My calculations with PET-MAD-S 1.6 in UPET gave the mean nearest-neighbour distance and density of the 11 crystals that contain boron shown in the table. I did not calculate the mean atomic mass, since it can be worked out from the chemical formula alone.

| crystal | structure | mean atomic mass (u) | mean nearest-neighbour distance (Å) | density (g/cm³) |
|---|---|---|---|---|
| B4AsN3 | P-43m | 20.02 | 1.696 | 4.3 |
| V3B2 | P4/mbm | 34.89 | 2.085 | 5.9 |
| Al2In2BN5 | R3m | 36.44 | 1.833 | 5.3 |
| YNi2B2C | I4/mmm | 39.99 | 1.859 | 6.1 |
| AlIn2BN4 | I-4 | 40.43 | 1.785 | 6.0 |
| AlBSbN | R3m | 43.39 | 1.994 | 4.8 |
| AlBAs2 | R3m | 46.91 | 2.185 | 4.3 |
| Ga2InBP4 | P3m1 | 48.62 | 2.246 | 4.2 |
| AlB2Sb3P6 | P31m | 49.98 | 2.214 | 4.1 |
| InBAs2 | R3m | 68.87 | 2.225 | 5.6 |
| Ru7B3 | P6_3mc | 73.99 | 2.140 | 10.8 |

As far as I can see, the mean atomic mass tends to be higher where the mean nearest-neighbour distance is larger, with some exceptions. I noticed at least one case that does not fit. With 2.085 Å, the mean nearest-neighbour distance of V3B2 is larger than the 1.785 Å of AlIn2BN4, but the mean atomic mass of V3B2 is lower, at 34.89 u against 40.43 u.